Films with (001) faces that contain carbon: mean nearest-neighbour distance and surface energy

For 13 films with (001) faces that contain carbon we now have mean nearest-neighbour distance and surface energy, calculated at the PET-OMAD-S level in UPET. They are all in the table.

| crystal | crystal structure | film | mean nearest-neighbour distance (Å) | surface energy (J/m²) |
|---|---|---|---|---|
| ScZr2C3(001) | I4/mmm | 13.8 Å | 2.2804 | 1.688 |
| HfC(001) | rock salt | 16.3 Å | 2.2664 | 1.909 |
| Hf2NbC3(001) | I4/mmm | 6.8 Å | 2.2041 | 1.841 |
| TaC(001) | rock salt | 13.3 Å | 2.1648 | 1.614 |
| NbC(001) | rock salt | 9.0 Å | 2.1434 | 1.443 |
| TiTa2C3(001) | Immm | 9.4 Å | 2.1328 | 3.992 |
| Nb3CN2(001) | Immm | 9.5 Å | 2.1274 | 1.799 |
| Nb2CN(001) | Pmmn | 6.3 Å | 2.1135 | 1.974 |
| W2C(001) | Pbcn | 7.8 Å | 2.0774 | 3.440 |
| Mo2C(001) | Pbcn | 10.4 Å | 2.0713 | 3.366 |
| WC(001) | Cmcm | 7.4 Å | 2.0310 | 3.385 |
| MgC2(001) | I4/mmm | 16.9 Å | 1.5652 | 1.062 |
| Li2CO3(001) | C2/c | 11.5 Å | 1.4837 | 0.203 |

In this table, surface energy and mean nearest-neighbour distance don't show any clear relation. The surface energy of TiTa2C3(001) is highest in the table at 3.992 J/m², while that of Li2CO3(001) is lowest at 0.203 J/m².